Table: ionisation energy and band gap of sheets that contain antimony

Below: ionisation energy and band gap for 9 sheets that contain antimony, as calculated with PBE0@PBE in GPAW. Geometry: relaxed with PBEsol prior to the calculations recorded here.

| crystal | ionisation energy (eV) | band gap (eV) |
|---|---|---|
| BiSbS3 | 7.019 | 2.47 |
| Sb2O3 | 6.809 | 4.78 |
| BiSbTeSe2 | 6.180 | 1.95 |
| Bi3SbTe6 | 5.798 | 1.90 |
| Sb2Se3 | 5.705 | 1.86 |
| AlBSb2 | 5.390 | 1.97 |
| Sb2Te3 | 5.349 | 1.76 |
| Sb2Te2Se | 5.308 | 1.48 |
| GeSb2Te4 | 5.234 | 1.57 |

Crystals with a larger band gap mostly had a higher ionisation energy as well. AlBSb2 and Bi3SbTe6 were one exception. Although AlBSb2 had the larger band gap (1.97 eV, against 1.90 eV for Bi3SbTe6), its ionisation energy of 5.390 eV was lower than the 5.798 eV of Bi3SbTe6.